Distance to the site's neighbours, substitution energy and change in volume per atom of magnesium-doped crystals: calculated values

We consider 12 magnesium-doped crystals. For each of them, distance to the site's neighbours, substitution energy and change in volume per atom were calculated with PBEsol, using Quantum ESPRESSO.

| crystal | crystal structure | defect | mean distance to neighbours (Å) | substitution energy (eV) | change in volume (%) |
|---|---|---|---|---|---|
| LiZnN | half-Heusler | Mg-doped, cell of 48 atoms | 2.101 | 1.292 | 2.591 |
| Na3In2Ag | Fd-3m | Mg-doped, cell of 24 atoms | 3.008 | 0.089 | 2.432 |
| LiVO2 | P4/mmm | Mg-doped, cell of 32 atoms | 2.020 | −0.036 | 2.306 |
| Ti3Pt | Pm-3n | Mg-doped, cell of 32 atoms | 2.920 | 1.137 | 0.458 |
| Rh | fcc | Mg-doped, cell of 27 atoms | 2.685 | −0.493 | 0.448 |
| ScAu2 | I4/mmm | Mg-doped, cell of 27 atoms | 2.870 | 1.242 | −0.251 |
| WN | WC type | Mg-doped, cell of 36 atoms | 2.196 | −2.754 | −0.275 |
| InSb | zinc blende | Mg-doped, cell of 32 atoms | 2.787 | −0.022 | −0.518 |
| InN | wurtzite | Mg-doped, cell of 36 atoms | 2.104 | −0.097 | −0.912 |
| SrTiO3 | cubic perovskite | Mg-doped, cell of 35 atoms | 2.714 | 3.326 | −0.986 |
| Ga2InN3 | Cmc2_1 | Mg-doped, cell of 24 atoms | 2.084 | −0.202 | −1.378 |
| YSc2N3 | Pmmm | Mg-doped, cell of 24 atoms | 2.296 | 2.946 | −2.394 |

We look for a trend between the distance to the site's neighbours and the change in volume per atom. This table shows none. The largest change in volume per atom in the table belongs to Mg-doped LiZnN, at 2.591 %. The smallest belongs to Mg-doped YSc2N3, at −2.394 %. For Mg-doped LiZnN and Mg-doped InN, the distance to the site's neighbours is almost the same, at 2.101 Å and 2.104 Å. The change in volume per atom is clearly different. It is 2.591 % for Mg-doped LiZnN and −0.912 % for Mg-doped InN.

The defects have no net charge. Atoms removed or added are exchanged with the pure elements.